### Crystals of space group P4/mmm that contain ruthenium compared by elastic constant C33 and bulk modulus

Here you will find 17 crystals of space group P4/mmm that contain ruthenium, each with its elastic constant C33 and bulk modulus as calculated in UPET at the PET-OMat-S level.

| crystal | C33 (GPa) | bulk modulus (GPa) |
|---|---|---|
| AlRu2Mo3 | 261 | 227 |
| NbCo2Ru | 327 | 224 |
| PdRu | 324 | 223 |
| Ti2NbRu3 | 329 | 214 |
| Al6CoPtRu4 | 312 | 188 |
| Al2CoRu | 304 | 180 |
| Al5Co4Ru | 296 | 178 |
| Al4Co4NiRu | 274 | 177 |
| ZrRuSi2 | 250 | 171 |
| HgRu2Si | 218 | 170 |
| Al4Ni3Ru | 234 | 168 |
| Al3AuRu2 | 295 | 166 |
| Co4NiRuGe4 | 240 | 164 |
| Ba2VRuO6 | 296 | 156 |
| PdRuSi4 | 164 | 147 |
| MnRu3 | 230 | 121 |
| Al4CuRu | 255 | 104 |

Looking at the elastic constant C33, PdRuSi4 is at the low end of the table with 164 GPa and Ti2NbRu3 at the high end with 329 GPa. The bulk modulus mostly rises along with the elastic constant C33. Al2CoRu does not fit this tendency. Its elastic constant C33 is higher than that of AlRu2Mo3 (304 GPa against 261 GPa), yet its bulk modulus is lower (180 GPa against 227 GPa). On average, the elastic constant C33 comes to 211 GPa for the 3 crystals that contain silicon and to 284 GPa for the remaining ones. Although the elastic constant C33 is almost the same for ZrRuSi2 and Al4CuRu, at 250 GPa and 255 GPa, the bulk modulus differs clearly: 171 GPa against 104 GPa.